For 16 crystals that contain gallium, the formation energy, refractive index, effective electron mass and band gap were calculated with PBEsol in VASP and are given in the table.

```json
[
  {"crystal": "Mg2Al3GaO8 (R-3m)", "formation energy (eV/atom)": -2.878, "long-wavelength refractive index": 1.799, "electron mass (mₑ)": 0.3, "band gap (eV)": 4.4},
  {"crystal": "Na2AlGaO4 (P-3m1)", "formation energy (eV/atom)": -1.959, "long-wavelength refractive index": 1.948, "electron mass (mₑ)": 0.3, "band gap (eV)": 1.3},
  {"crystal": "YGaO3 (P6_3/mmc)", "formation energy (eV/atom)": -2.835, "long-wavelength refractive index": 2.061, "electron mass (mₑ)": 0.4, "band gap (eV)": 2.6},
  {"crystal": "AlGa2InO6 (R3)", "formation energy (eV/atom)": -2.153, "long-wavelength refractive index": 2.061, "electron mass (mₑ)": 0.3, "band gap (eV)": 2.6},
  {"crystal": "Sc2AlGaO6 (P-6m2)", "formation energy (eV/atom)": -3.087, "long-wavelength refractive index": 2.073, "electron mass (mₑ)": 0.5, "band gap (eV)": 3.2},
  {"crystal": "ScGaO3 (R3c)", "formation energy (eV/atom)": -2.763, "long-wavelength refractive index": 2.161, "electron mass (mₑ)": 0.5, "band gap (eV)": 3.9},
  {"crystal": "AlGaCu2O4 (Pnnm)", "formation energy (eV/atom)": -1.774, "long-wavelength refractive index": 2.403, "electron mass (mₑ)": 0.6, "band gap (eV)": 1.5},
  {"crystal": "YAl2Ga3N6 (P-4m2)", "formation energy (eV/atom)": -0.978, "long-wavelength refractive index": 2.450, "electron mass (mₑ)": 0.3, "band gap (eV)": 1.7},
  {"crystal": "ScGaCu2O4 (C2/m)", "formation energy (eV/atom)": -1.885, "long-wavelength refractive index": 2.470, "electron mass (mₑ)": 0.5, "band gap (eV)": 1.3},
  {"crystal": "Sc2AlGaS6 (R3)", "formation energy (eV/atom)": -1.335, "long-wavelength refractive index": 3.025, "electron mass (mₑ)": 1.1, "band gap (eV)": 1.5},
  {"crystal": "Sc2Ga2InN5 (Imm2)", "formation energy (eV/atom)": -0.836, "long-wavelength refractive index": 3.060, "electron mass (mₑ)": 0.4, "band gap (eV)": 1.4},
  {"crystal": "Sc4AlGaN6 (C2/m)", "formation energy (eV/atom)": -1.579, "long-wavelength refractive index": 3.082, "electron mass (mₑ)": 0.3, "band gap (eV)": 0.6},
  {"crystal": "ScAlGa2S6 (R3)", "formation energy (eV/atom)": -1.007, "long-wavelength refractive index": 3.098, "electron mass (mₑ)": 0.5, "band gap (eV)": 1.4},
  {"crystal": "YGaInN3 (P3m1)", "formation energy (eV/atom)": -0.571, "long-wavelength refractive index": 3.128, "electron mass (mₑ)": 0.1, "band gap (eV)": 1.2},
  {"crystal": "Y2ScGaN4 (R-3m)", "formation energy (eV/atom)": -1.437, "long-wavelength refractive index": 3.223, "electron mass (mₑ)": 0.3, "band gap (eV)": 0.5},
  {"crystal": "Y2ScGaN4 (R3m)", "formation energy (eV/atom)": -1.428, "long-wavelength refractive index": 3.266, "electron mass (mₑ)": 0.3, "band gap (eV)": 0.5}
]
```

The highest refractive index in the table belongs to Y2ScGaN4 (R3m), at 3.266, and the lowest to Mg2Al3GaO8, at 1.799. Crystals with a larger band gap tend to have a lower refractive index. YAl2Ga3N6 and Na2AlGaO4 are one exception to this tendency: YAl2Ga3N6 has the larger band gap (1.7 eV against 1.3 eV), yet its refractive index is higher (2.450 against 1.948). Crystals that contain oxygen, 8 in number, have a mean refractive index of 2.122, while the rest average 3.042.

PBEsol usually gives band gaps that are smaller than the measured values.